Project table of films with (11-20) faces that contain sulfur with ionisation energy, band gap and mean nearest-neighbour distance

We ran PBE calculations in SIESTA on 11 films with (11-20) faces that contain sulfur and collected their ionisation energy, band gap and mean nearest-neighbour distance in the table below.

```
crystal,crystal structure,film,ionisation energy (eV),band gap (eV),mean nearest-neighbour distance (Å)
KCrS2(11-20),R-3m,7.2 Å,3.1,0.17,2.5386
PtTeS(11-20),P3m1,3.8 Å,4.7,0.67,2.3489
Pb2SeS(11-20),R-3m,8.6 Å,4.5,1.26,2.8270
BaAg2S2(11-20),P-3m1,8.8 Å,3.9,1.26,2.6867
Sr2SO(11-20),R-3m,5.9 Å,3.3,1.54,2.5975
CdZnS2(11-20),R3m,9.9 Å,5.9,2.04,2.3933
ZnCdSeS(11-20),P3m1,6.2 Å,5.9,2.26,2.4141
CdS(11-20),wurtzite,4.2 Å,6.1,2.57,2.4906
MgZnHgS3(11-20),P3m1,4.0 Å,6.0,2.69,2.3383
Zn2SeS(11-20),R3m,4.0 Å,6.1,2.91,2.3393
MgZn4S5(11-20),R3m,7.8 Å,6.2,2.93,2.3313
```

The mean nearest-neighbour distance ranges from 2.3313 Å for MgZn4S5(11-20) up to 2.8270 Å for Pb2SeS(11-20). Crystals with a larger mean nearest-neighbour distance tend to have a lower ionisation energy, though this is a tendency and not a strict rule. An exception to watch for is Pb2SeS(11-20). Its mean nearest-neighbour distance of 2.8270 Å is above the 2.5386 Å of KCrS2(11-20), and still its ionisation energy (4.5 eV) is higher than that of KCrS2(11-20) (3.1 eV). For PtTeS(11-20) the mean nearest-neighbour distance is 2.3489 Å and the ionisation energy is 4.7 eV. For MgZnHgS3(11-20) the mean nearest-neighbour distance is almost the same, 2.3383 Å, but the ionisation energy is 6.0 eV.